Listed are 11 point defects in crystals that contain sulfur with their defect formation energy and gap between filled and empty levels, as calculated by PBE in the unnamed plane-wave code.

```json
[
  {"crystal": "ZrSO", "crystal structure": "P4/nmm", "defect": "Zr vacancy, cell of 47 atoms", "defect formation energy (eV)": 9.7, "gap between filled and empty levels (eV)": 0.000},
  {"crystal": "Cd5Se4S", "crystal structure": "Imm2", "defect": "Li interstitial, cell of 31 atoms", "defect formation energy (eV)": -0.5, "gap between filled and empty levels (eV)": 0.000},
  {"crystal": "Rb2MnS2", "crystal structure": "Ibam", "defect": "Mn vacancy, cell of 29 atoms", "defect formation energy (eV)": 1.1, "gap between filled and empty levels (eV)": 0.000},
  {"crystal": "Hg2TeS", "crystal structure": "P-4m2", "defect": "Hg vacancy, −0.5% biaxial strain in the (001) plane, cell of 31 atoms", "defect formation energy (eV)": 1.5, "gap between filled and empty levels (eV)": 0.000},
  {"crystal": "MgZnCd2S2O2", "crystal structure": "Amm2", "defect": "Cd vacancy, cell of 31 atoms", "defect formation energy (eV)": 4.5, "gap between filled and empty levels (eV)": 0.000},
  {"crystal": "TiTeS", "crystal structure": "–", "defect": "Ti vacancy, sheet, cell of 35 atoms", "defect formation energy (eV)": 3.7, "gap between filled and empty levels (eV)": 0.052},
  {"crystal": "Sn4TeSe2S5", "crystal structure": "Cm", "defect": "S vacancy (site 3 of 4), cell of 23 atoms", "defect formation energy (eV)": 0.9, "gap between filled and empty levels (eV)": 0.314},
  {"crystal": "La4MgS6O", "crystal structure": "P6_3mc", "defect": "S vacancy (5-fold site), cell of 23 atoms", "defect formation energy (eV)": 3.9, "gap between filled and empty levels (eV)": 0.854},
  {"crystal": "Tl3AsSe2S", "crystal structure": "Cm", "defect": "S-on-Se antisite, cell of 28 atoms", "defect formation energy (eV)": 0.0, "gap between filled and empty levels (eV)": 1.014},
  {"crystal": "Zn2SeS", "crystal structure": "P-4m2", "defect": "S-on-Se antisite, cell of 32 atoms", "defect formation energy (eV)": -0.2, "gap between filled and empty levels (eV)": 1.500},
  {"crystal": "Al2S3", "crystal structure": "Cc", "defect": "S vacancy (site 1 of 3), cell of 29 atoms", "defect formation energy (eV)": 2.7, "gap between filled and empty levels (eV)": 2.667}
]
```

For the crystals listed, the gap between filled and empty levels shows no clear dependence on the defect formation energy.

The defects considered are neutral, and the energies refer to atoms exchanged with the pure elements.